For 9 crystals that contain oxygen, we calculated elastic constant C44, density, refractive index and longitudinal speed of sound with PBE, using VASP. The results are given in the following table.

```
crystal	structure	C44 (GPa)	density (g/cm³)	long-wavelength refractive index	longitudinal speed of sound (km/s)
ZnO	rock salt	81.5	6.62	2.353	6.1
Li2NbAsO6	R3	16.6	4.32	2.089	5.6
CsLiCrO4	F-43m	19.1	3.05	1.639	4.1
LuNbSi2O8	I-4m2	90.1	5.67	2.129	7.6
Mg2ZrO4	spinel	85.3	4.11	1.907	7.4
MgIn2O4	spinel	70.7	5.70	2.002	6.1
TaSn2BiO6	R-3	54.6	7.87	2.766	3.9
MgZnSn2O6	R3	42.7	5.95	2.085	6.1
GaCuO2	P6_3/mmc	29.7	6.00	2.408	6.1
```

The longitudinal speed of sound and the elastic constant C44 tend to rise together: a higher longitudinal speed of sound usually comes with a higher elastic constant C44. An exception is found in Li2NbAsO6 and TaSn2BiO6. The longitudinal speed of sound is 5.6 km/s for Li2NbAsO6 and 3.9 km/s for TaSn2BiO6, so Li2NbAsO6 has the higher longitudinal speed of sound, while its elastic constant C44, 16.6 GPa, is lower than that of TaSn2BiO6, 54.6 GPa. It is common for PBE to overestimate volumes slightly, and the densities are correspondingly slightly too low.